### Maximum shift of a host atom, density of states near the Fermi level and outward shift of the neighbours of point defects in crystals that contain oxygen

This entry holds the maximum shift of a host atom, density of states near the Fermi level and outward shift of the neighbours of 6 point defects in crystals that contain oxygen, as calculated with PBE in VASP 6.6.1.

\begin{tabular}{lrrrrr}
\hline
crystal & crystal structure & defect & max. shift of a host atom (Å) & DOS within 0.4 eV of the Fermi level (states/eV per atom) & mean outward shift of neighbours (Å) \\
\hline
KLiTi4O8 & F-43m & O vacancy (4-fold site), cell of 27 atoms & 0.3 & 0.454 & 0.2 \\
Ti2O & CdI2 type & Ti vacancy, cell of 26 atoms & 0.1 & 0.592 & 0.1 \\
Ag5Pb2O6 & P-31m & Ag-on-Pb antisite, cell of 26 atoms & 0.4 & 0.228 & 0.0 \\
MgPtO2 & R-3m & Pt-on-Mg antisite, cell of 28 atoms & 0.0 & 0.631 & 0.0 \\
IrO2 & rutile & O vacancy, cell of 23 atoms & 0.2 & 0.502 & -0.1 \\
IrRuMo2O8 & Cmmm & O vacancy (next to 1 Ir and 2 Mo), cell of 23 atoms & 0.5 & 0.563 & -0.4 \\
\hline
\end{tabular}

The maximum shift of a host atom is largest for the O vacancy in IrRuMo2O8, with 0.5 Å, and smallest for the Pt-on-Mg antisite in MgPtO2, with 0.0 Å. Broadly, a higher density of states near the Fermi level comes with a smaller maximum shift of a host atom in this table, although the pattern is not strict. Compare the O vacancy in IrRuMo2O8 and the O vacancy in KLiTi4O8: density of states near the Fermi level 0.563 states/eV per atom and 0.454 states/eV per atom, maximum shift of a host atom 0.5 Å and 0.3 Å. Here the crystal with the higher density of states near the Fermi level has the larger maximum shift of a host atom, against the trend.